## Crystals that contain oxygen: bulk modulus and Debye temperature

For 16 crystals that contain oxygen I give here the bulk modulus and Debye temperature. The values come from my own calculations with PBE, run in VASP 6.6.1.

| crystal | bulk modulus (GPa) | elastic Debye temperature (K) |
|---|---|---|
| SiGeSn2O8 (Cmmm) | 204.5 | 642.3 |
| ZrGeO4 (Pmn2_1) | 197.8 | 628.4 |
| Zr3GeO8 (P2/m) | 197.0 | 605.4 |
| Al2CuO4 (spinel) | 184.1 | 486.9 |
| KLaHf2O6 (Fm-3m) | 169.3 | 492.3 |
| Mg3ZnO4 (Cmmm) | 155.4 | 739.7 |
| Mg2SnO4 (Imma) | 130.8 | 558.0 |
| ScInCu2O4 (P-3m1) | 127.9 | 388.3 |
| Lu2O3 (R-3) | 127.1 | 387.7 |
| CO2 (P4_12_12) | 125.8 | 1072.8 |
| MgZnO2 (Cm) | 122.4 | 475.1 |
| BaSnSO6 (F-43m) | 117.7 | 554.6 |
| ScCuSeO (Pmm2) | 83.4 | 377.0 |
| BaCaTi4Pb2O12 (Amm2) | 66.5 | 367.1 |
| RbAlGeO4 (P6_3) | 56.8 | 383.8 |
| ScAsO4 (I-4) | 13.3 | 222.1 |

- No crystal here exceeds the bulk modulus of SiGeSn2O8, which is 204.5 GPa, and none falls below that of ScAsO4, which is 13.3 GPa.
- A higher bulk modulus mostly goes with a higher Debye temperature in this table.
- Compare Al2CuO4 and CO2. Although the bulk modulus of Al2CuO4 (184.1 GPa) is higher than that of CO2 (125.8 GPa), the Debye temperature of Al2CuO4 (486.9 K) is lower than that of CO2 (1072.8 K).
- The 3 crystals that contain scandium have a mean bulk modulus of 74.9 GPa. The others average 142.7 GPa.